## Calculated surface energy and mean nearest-neighbour distance for films that contain magnesium

For 9 films that contain magnesium I computed the surface energy and mean nearest-neighbour distance with rigid-ion Morse in LAMMPS 22 Jul 2025, and the results are collected in the table below.

| crystal | crystal structure | film | surface energy (J/m²) | mean nearest-neighbour distance (Å) |
|---|---|---|---|---|
| Mg3ZnO4(010) | C2/m | 7.5 Å | 2.0 | 2.04 |
| Mg2ZnO3(010) | C2/m | 13.6 Å | 2.0 | 2.06 |
| MgGeO3(11-20) | R-3 | 4.9 Å | 1.8 | 1.82 |
| MgZn2O3(100) | Cmc2_1 | 14.6 Å | 1.3 | 1.95 |
| MgO(110) | zinc blende | 16.3 Å | 1.3 | 1.97 |
| MgZnO2(100) | Pmn2_1 | 8.2 Å | 1.3 | 1.94 |
| SrMgO2(001) | Pnma | 11.4 Å | 1.2 | 2.10 |
| MgZn3O4(100) | Imm2 | 3.5 Å | 1.1 | 1.97 |
| MgSnO3(0001) | R-3 | 14.1 Å | 1.0 | 2.01 |

Comparing the surface energy with the mean nearest-neighbour distance row by row, no consistent pattern shows up.